## Crystals of space group R-3: band gap and maximum atomic spin moment

Calculated band gap and maximum atomic spin moment for 6 crystals of space group R-3 follow. Method: LDA, program: FLEUR. Structures were relaxed beforehand with rev-vdW-DF2. The mass column is derived from the formula alone.

| crystal | band gap (eV) | mean atomic mass (u) | max. spin moment of an atom (μB) |
|---|---|---|---|
| NiBr3 | 0.0 | 74.6 | 0.620 |
| Ag2ReCl6 | 0.2 | 68.3 | 1.795 |
| VBr3 | 0.0 | 72.7 | 1.801 |
| CrBr3 | 1.1 | 72.9 | 2.811 |
| CrSiTe3 | 0.3 | 92.6 | 2.989 |
| FeBr3 | 0.0 | 73.9 | 3.643 |

Within these crystals, maximum atomic spin moment says little about band gap.

LDA usually underestimates band gaps compared with measurement.